# Calculated maximum zone-centre phonon frequency without LO shift, elastic constant C13 and volume per atom of crystals that contain cadmium

We look at the maximum zone-centre phonon frequency without LO shift, elastic constant C13 and volume per atom of 14 crystals that contain cadmium. The numbers are calculated, not measured. The method is Stillinger-Weber, and the program is LAMMPS.

| crystal | structure | max. phonon at Γ, no LO shift (cm⁻¹) | C13 (GPa) | volume per atom (Å³) |
|---|---|---|---|---|
| Zn2Cd2HgS5 | R3m | 446.7 | 50.26 | 22.72 |
| Cd5Hg3SeS7 | P3m1 | 377.7 | 37.02 | 25.29 |
| Cd3SeS2 | I-4m2 | 375.6 | 37.52 | 25.76 |
| Cd5Te2S3 | I-4m2 | 374.1 | 37.76 | 28.21 |
| Cd7HgTe2S6 | P3m1 | 368.3 | 33.59 | 26.91 |
| CdHg4S5 | R3m | 367.5 | 45.55 | 25.07 |
| Cd6TeSe2S3 | P3m1 | 364.2 | 30.77 | 27.14 |
| Cd3HgSe2S2 | P3m1 | 357.1 | 34.41 | 26.29 |
| Zn4CdTeSe4 | R3m | 325.9 | 41.45 | 24.77 |
| Zn3Cd2Te4Se | R3m | 274.8 | 32.64 | 29.29 |
| ZnCd2HgTe4 | P-4m2 | 257.6 | 34.66 | 32.41 |
| HgCdSe2 | P-4m2 | 243.3 | 39.72 | 27.91 |
| Cd4HgTe5 | I-4 | 200.4 | 32.90 | 33.92 |
| HgCdTe2 | P-4m2 | 193.6 | 33.76 | 33.84 |

Of all crystals in the table, Zn2Cd2HgS5 has the highest elastic constant C13, at 50.26 GPa. The lowest elastic constant C13 belongs to Cd6TeSe2S3, at 30.77 GPa. The elastic constant C13 and the volume per atom tend to move in opposite directions. A higher elastic constant C13 mostly comes with a smaller volume per atom. Cd5Te2S3 and Cd3HgSe2S2 do not fit the tendency. Cd5Te2S3 has a higher elastic constant C13 (37.76 GPa, against 34.41 GPa for Cd3HgSe2S2). Its volume per atom is larger all the same (28.21 Å³, against 26.29 Å³). Consider the 8 crystals that contain tellurium. Their elastic constant C13 averages 34.69 GPa. For all other crystals, the average is 40.75 GPa.